We calculated the volume per atom, formation energy and minimum direct gap of 16 crystals of three elements. The method was WC, and the program was SIESTA 5.4.2. The results are in the table.

```
crystal                    volume per atom (Å³)  formation energy (eV/atom)  minimum direct gap (eV)
Pb3SeS2 (P-3m1)                            27.0                       −0.67                     0.30
HfPbO3 (cubic perovskite)                  13.9                       −2.69                     2.38
ScIn3O6 (R3)                               12.7                       −2.12                     2.07
K4CdP2 (R-3m)                              35.3                       −0.40                     1.03
NbBO4 (I4_1/amd)                            8.9                       −2.75                     2.66
YScO3 (P3m1)                               12.1                       −3.68                     4.00
HfPbO3 (Pnma)                              13.8                       −2.71                     2.64
ZrRuTe (half-Heusler)                      20.8                       −0.68                     1.15
Zr3HfO8 (C222)                             14.2                       −3.58                     3.90
YVO4 (I4_1/amd)                            13.2                       −3.19                     2.86
K4ZnP2 (C222_1)                            30.6                       −0.41                     1.20
Zn2TeS (R3m)                               24.1                       −0.43                     0.30
ZrTiO4 (P-4m2)                             10.4                       −3.32                     2.41
Li2P2C (I4/mmm)                            23.9                        0.08                     0.89
TlPbI3 (Cmcm)                              40.1                       −0.86                     1.93
AlCuSe2 (I-42d)                            22.0                       −0.57                     1.02
```

Of all the crystals, Li2P2C reached the highest formation energy: 0.08 eV/atom. YScO3 had the lowest formation energy: −3.68 eV/atom. We saw a tendency in the table. Where the formation energy was higher, the minimum direct gap was mostly smaller.

K4CdP2 went against this. Its formation energy was higher than that of Pb3SeS2 (−0.40 eV/atom against −0.67 eV/atom). Yet its minimum direct gap was larger: 1.03 eV against 0.30 eV. NbBO4 was another exception. Its formation energy was higher than that of ZrTiO4 (−2.75 eV/atom against −3.32 eV/atom). Yet its minimum direct gap was larger than that of ZrTiO4 (2.66 eV against 2.41 eV). Among the crystals that contain oxygen, 8 in all, the formation energy averaged −3.00 eV/atom. The remaining crystals averaged −0.49 eV/atom.